For 11 films that contain ruthenium, the table gives the work function and density of states near the Fermi level as calculated in SIESTA at the vdW-DF-cx level. Before the calculations, each structure was relaxed using PBEsol.

<table>
<tr><th>crystal</th><th>crystal structure</th><th>film</th><th>work function (eV)</th><th>DOS within 0.2 eV of the Fermi level (states/eV per atom)</th></tr>
<tr><td>LaRu2P2(101)</td><td>I4/mmm</td><td>11.3 Å</td><td>4.509</td><td>0.7</td></tr>
<tr><td>Al4RuMo(010)</td><td>Cmmm</td><td>8.5 Å</td><td>3.673</td><td>0.3</td></tr>
<tr><td>Fe3Ni5Ru2(110)</td><td>–</td><td>9 Å, Ru at the surface</td><td>4.828</td><td>1.5</td></tr>
<tr><td>CuRu3(111)</td><td>Cu3Au type</td><td>8.6 Å</td><td>4.983</td><td>1.7</td></tr>
<tr><td>Al2NiRu(110)</td><td>P4/mmm</td><td>8.4 Å</td><td>4.715</td><td>0.5</td></tr>
<tr><td>CoNiRu(010)</td><td>Pmm2</td><td>8.9 Å</td><td>4.648</td><td>1.5</td></tr>
<tr><td>Al6Rh5Ru5Si4(110)</td><td>–</td><td>10 Å, Si at the surface</td><td>4.928</td><td>0.4</td></tr>
<tr><td>Al6Rh5Ru5Ge4(110)</td><td>–</td><td>10 Å, Ge at the surface</td><td>4.750</td><td>0.5</td></tr>
<tr><td>CoRuSi2(110)</td><td>P4/mmm</td><td>6.1 Å</td><td>4.883</td><td>0.4</td></tr>
<tr><td>Al2RhRu(110)</td><td>–</td><td>10 Å, Al at the surface</td><td>4.694</td><td>0.6</td></tr>
<tr><td>Ti4Al6Rh5Ru5(110)</td><td>–</td><td>10 Å, Ti at the surface</td><td>4.498</td><td>0.7</td></tr>
</table>

The work function is largest for CuRu3(111), at 4.983 eV, and smallest for Al4RuMo(010), at 3.673 eV. Knowing the density of states near the Fermi level of a crystal in this table tells little about its work function.